Below are the defect formation energy and density of states near the Fermi level of 9 selenium interstitials in crystals that contain selenium. We calculated them with PBE+D3(BJ), using GPAW.

```
crystal     crystal structure                             defect  defect formation energy (eV)  DOS within 0.4 eV of the Fermi level (states/eV per atom)
ZrSe3                  P2_1/m  Se interstitial, cell of 33 atoms                         2.985                                                      0.165
TiSeS                    P3m1  Se interstitial, cell of 28 atoms                         2.491                                                      0.407
Pt2TeSe3                P-3m1  Se interstitial, cell of 37 atoms                         2.365                                                      0.323
ZrHfTe2Se2                 Pm  Se interstitial, cell of 25 atoms                         1.760                                                      0.355
Hf4Te5Se3                P3m1  Se interstitial, cell of 37 atoms                         1.589                                                      0.239
TaNb3Se8                 P3m1  Se interstitial, cell of 37 atoms                         1.443                                                      0.575
NbTeSe                   P3m1  Se interstitial, cell of 37 atoms                         1.149                                                      0.591
CuSe                   P4/nmm  Se interstitial, cell of 33 atoms                         0.960                                                      0.590
Zr2Te3Se                 P3m1  Se interstitial, cell of 25 atoms                         0.610                                                      0.435
```

Of all the crystals here, the Se interstitial in NbTeSe has the highest density of states near the Fermi level: 0.591 states/eV per atom. At the other end sits the Se interstitial in ZrSe3, with 0.165 states/eV per atom. On the whole, a crystal with a higher defect formation energy has a lower density of states near the Fermi level. This is a tendency, not a law. The Se interstitial in TiSeS and the Se interstitial in Hf4Te5Se3 break the pattern. With 2.491 eV against 1.589 eV, the Se interstitial in TiSeS has the higher defect formation energy. Its density of states near the Fermi level of 0.407 states/eV per atom is higher than the 0.239 states/eV per atom of the Se interstitial in Hf4Te5Se3. The defect energies are for neutral defects. Atoms added or removed come from, or go to, the pure elements.